# Calculated net spin moment per atom and density of states near the Fermi level for crystals of three elements

The table gives net spin moment per atom and density of states near the Fermi level for 21 crystals of three elements, calculated with PBEsol+SOC in VASP 6.6.1. The crystal structures were relaxed beforehand with PBEsol.

\begin{tabular}{lrrr}
\hline
crystal & structure & net moment per atom (μB) & DOS within 0.2 eV of the Fermi level (states/eV per atom) \\
\hline
SmCuO3 & cubic perovskite & 1.0 & 1.53 \\
Nd2CuO4 & I4/mmm & 0.8 & 1.40 \\
Ce2CuO4 & I4/mmm & 0.2 & 1.32 \\
CsFeSb & P4/nmm & 0.0 & 1.19 \\
CsVSb & P4/nmm & 0.0 & 1.11 \\
CrCoGe & P6\_3/mmc & 0.8 & 1.02 \\
Mn3ZnGe2 & P6/mmm & 0.8 & 1.00 \\
Mn2CdCo & F-43m & 1.8 & 0.99 \\
Mn4Co3Ni & P4/mmm & 2.1 & 0.86 \\
RbMnSb & P4/nmm & 1.4 & 0.72 \\
SrNiO2 & P4/mmm & 0.1 & 0.70 \\
Co3InN & Pm-3m & 0.5 & 0.69 \\
Ti3VS6 & R-3 & 0.2 & 0.58 \\
MnAlGe & P4/nmm & 0.6 & 0.56 \\
FeCo3B4 & Pm & 0.1 & 0.56 \\
MnAlCo2 & Heusler & 1.0 & 0.52 \\
Mn3Ge2Sn & P6/mmm & 0.9 & 0.50 \\
TiAlAg6 & Pmm2 & 0.1 & 0.49 \\
Mn3Ge2Pb & P6/mmm & 1.0 & 0.48 \\
MnCo2Pb & Heusler & 1.3 & 0.36 \\
Gd2CuO4 & I4/mmm & 2.0 & 0.11 \\
\hline
\end{tabular}

The density of states near the Fermi level is highest for SmCuO3 and lowest for Gd2CuO4. The table shows no clear tendency connecting net spin moment per atom with density of states near the Fermi level. Mean density of states near the Fermi level: 1.09 states/eV per atom for the 4 crystals that contain copper, 0.73 states/eV per atom for the others.